Using MACE-MPA-0 as implemented in MACE 0.3.16, we computed the maximum zone-centre phonon frequency without LO shift, Debye temperature, volume per atom and formation energy of 14 crystals of space group P2/m, and the table shows them side by side.

| crystal | max. phonon at Γ, no LO shift (cm⁻¹) | elastic Debye temperature (K) | volume per atom (Å³) | formation energy (eV/atom) |
|---|---|---|---|---|
| HfNb3 | 161 | 182 | 19.199 | 0.04 |
| TiNb3 | 170 | 191 | 17.964 | 0.01 |
| ZrNb3 | 156 | 206 | 19.389 | 0.05 |
| Co3PtTe4 | 199 | 232 | 19.093 | -0.09 |
| Co3NiTe4 | 219 | 290 | 18.004 | -0.11 |
| ZrNb2Re | 217 | 313 | 18.091 | -0.07 |
| Al3Cu3AgPt5 | 263 | 317 | 14.278 | -0.60 |
| CoCuPt2 | 227 | 321 | 13.892 | -0.04 |
| ZrTa2NbN4 | 484 | 347 | 11.300 | -1.14 |
| Ti3Nb2Ru5 | 297 | 366 | 15.152 | -0.54 |
| Al5Co | 334 | 418 | 14.614 | -0.11 |
| Li2GaInO4 | 539 | 507 | 10.230 | -1.94 |
| CoRu | 207 | 522 | 12.498 | 0.17 |
| TiMo3N4 | 606 | 704 | 9.958 | -0.66 |

As a rule, though not without exceptions, the volume per atom is smaller where the Debye temperature is higher. One pair that goes against it is Co3PtTe4 and TiNb3. Although Co3PtTe4 has the higher Debye temperature, 232 K compared with 191 K, its volume per atom of 19.093 Å³ is larger than the 17.964 Å³ of TiNb3. The Debye temperature of ZrNb2Re is 313 K, almost that of Al3Cu3AgPt5, 317 K. Their volumes per atom, 18.091 Å³ and 14.278 Å³, are clearly apart. Across the table, Debye temperatures run from 182 K for HfNb3 to 704 K for TiMo3N4.